### A table of ionisation energy, minimum direct gap and electron affinity for films that contain zinc

What the table holds is the ionisation energy, minimum direct gap and electron affinity of 10 films that contain zinc, and every value comes from an r2SCAN+D3(BJ) calculation run in the unnamed plane-wave code.

| crystal | crystal structure | film | ionisation energy (eV) | minimum direct gap (eV) | electron affinity (eV) |
|---|---|---|---|---|---|
| ZnAlInO4(11-20) | R3m | 6.6 Å | 6.45 | 2.4 | 4.07 |
| Zn2SeS(11-20) | P3m1 | 3.9 Å | 6.41 | 3.5 | 2.96 |
| ZnO(110) | P4_2/mnm | 9.8 Å | 6.01 | 1.5 | 4.47 |
| ZnCd2Se2S(100) | I-4m2 | 8.4 Å | 5.96 | 1.9 | 4.02 |
| Zn2SiO4(010) | Pbam | 4.7 Å | 5.23 | 2.2 | 3.07 |
| ZnP2(100) | Pna2_1 | 4.6 Å | 5.19 | 2.1 | 3.39 |
| Zn2GeSnAs4(100) | I-4 | 5.7 Å | 5.11 | 0.2 | 4.89 |
| ZnSiN2(11-20) | P3m1 | 10.7 Å | 5.09 | 1.3 | 3.76 |
| LiZnP(110) | half-Heusler | 10.2 Å | 4.20 | 1.7 | 2.81 |
| MgZn2N2(10-11) | P-3m1 | 5.1 Å | 3.72 | 0.6 | 3.19 |

If we look down the ionisation energy column, ZnAlInO4(11-20) has the highest ionisation energy, 6.45 eV, while MgZn2N2(10-11) has the lowest ionisation energy, 3.72 eV. Broadly, crystals with a larger minimum direct gap also have a higher ionisation energy, though not every pair follows this. Take ZnP2(100) and ZnO(110), though. The minimum direct gap of ZnP2(100) is larger, 2.1 eV to 1.5 eV, but its ionisation energy, at 5.19 eV, is lower than the 6.01 eV of ZnO(110). If you put LiZnP(110) next to Zn2GeSnAs4(100), you see the tendency fail again. The minimum direct gap of LiZnP(110) is larger (1.7 eV against 0.2 eV), but its ionisation energy (4.20 eV) is lower than that of Zn2GeSnAs4(100) (5.11 eV).